### Crystals of two elements: calculated elastic constant C13, minimum optical phonon frequency and elastic constant C33

Calculated with r2SCAN in the unnamed code, the elastic constant C13, minimum optical phonon frequency and elastic constant C33 of 13 crystals of two elements are collected in the table below.

```json
[
  {"crystal": "SrGe4", "structure": "I4/mmm", "C13 (GPa)": 34, "min. optical phonon at Γ (cm⁻¹)": 73.17, "C33 (GPa)": 72.02},
  {"crystal": "Si5Sn", "structure": "P3m1", "C13 (GPa)": 37, "min. optical phonon at Γ (cm⁻¹)": 71.86, "C33 (GPa)": 180.51},
  {"crystal": "Gd2O3", "structure": "P-4m2", "C13 (GPa)": 58, "min. optical phonon at Γ (cm⁻¹)": 96.41, "C33 (GPa)": 201.58},
  {"crystal": "Nb3Al5", "structure": "P4/mmm", "C13 (GPa)": 96, "min. optical phonon at Γ (cm⁻¹)": 131.49, "C33 (GPa)": 214.26},
  {"crystal": "Al2Co", "structure": "I4/mmm", "C13 (GPa)": 121, "min. optical phonon at Γ (cm⁻¹)": 241.57, "C33 (GPa)": 223.86},
  {"crystal": "Ta2Nb", "structure": "CdI2 type", "C13 (GPa)": 151, "min. optical phonon at Γ (cm⁻¹)": 99.70, "C33 (GPa)": 273.69},
  {"crystal": "Rh2O3", "structure": "R-3c", "C13 (GPa)": 196, "min. optical phonon at Γ (cm⁻¹)": 200.02, "C33 (GPa)": 317.76},
  {"crystal": "TiW2", "structure": "I4/mmm", "C13 (GPa)": 162, "min. optical phonon at Γ (cm⁻¹)": 145.51, "C33 (GPa)": 333.79},
  {"crystal": "WSi2", "structure": "P6_222", "C13 (GPa)": 149, "min. optical phonon at Γ (cm⁻¹)": 161.31, "C33 (GPa)": 448.44},
  {"crystal": "NbSi2", "structure": "P6_222", "C13 (GPa)": 82, "min. optical phonon at Γ (cm⁻¹)": 145.57, "C33 (GPa)": 469.37},
  {"crystal": "NiO", "structure": "P4_2/mmc", "C13 (GPa)": 166, "min. optical phonon at Γ (cm⁻¹)": 225.23, "C33 (GPa)": 495.25},
  {"crystal": "TaN", "structure": "NiAs type", "C13 (GPa)": 173, "min. optical phonon at Γ (cm⁻¹)": 121.12, "C33 (GPa)": 688.83},
  {"crystal": "MoC", "structure": "WC type", "C13 (GPa)": 164, "min. optical phonon at Γ (cm⁻¹)": 514.64, "C33 (GPa)": 899.73}
]
```

Of all entries, MoC has the highest minimum optical phonon frequency at 514.64 cm⁻¹, while Si5Sn has the lowest at 71.86 cm⁻¹. Crystals with a higher elastic constant C33 mostly have a higher minimum optical phonon frequency as well, though not in every case. Compare TaN with Al2Co. The elastic constant C33 of TaN is higher (688.83 GPa against 223.86 GPa), yet its minimum optical phonon frequency (121.12 cm⁻¹) is lower than that of Al2Co (241.57 cm⁻¹).